Below are the effective hole mass and band gap of 6 crystals of space group P-31m. All values were calculated with PBE using FLEUR. All geometries come from an earlier relaxation with PBEsol.

| crystal | hole mass (mₑ) | band gap (eV) |
|---|---|---|
| MgPb2Br6 | 0.576 | 2.24 |
| CaSb2O6 | 3.241 | 2.95 |
| MgSn2Br6 | 0.518 | 1.65 |
| SrSb2O6 | 3.833 | 3.03 |
| PbSb2O6 | 0.692 | 2.01 |
| GeSb2O6 | 0.634 | 1.53 |

At the top end of the effective hole mass column is SrSb2O6 (3.833 mₑ), and at the bottom end is MgSn2Br6 (0.518 mₑ). As a rough rule here, the larger the effective hole mass, the larger the band gap. The trend does not hold for PbSb2O6 compared with MgPb2Br6. With 0.692 mₑ against 0.576 mₑ, PbSb2O6 has the larger effective hole mass, but its band gap of 2.01 eV is smaller than that of MgPb2Br6, which is 2.24 eV.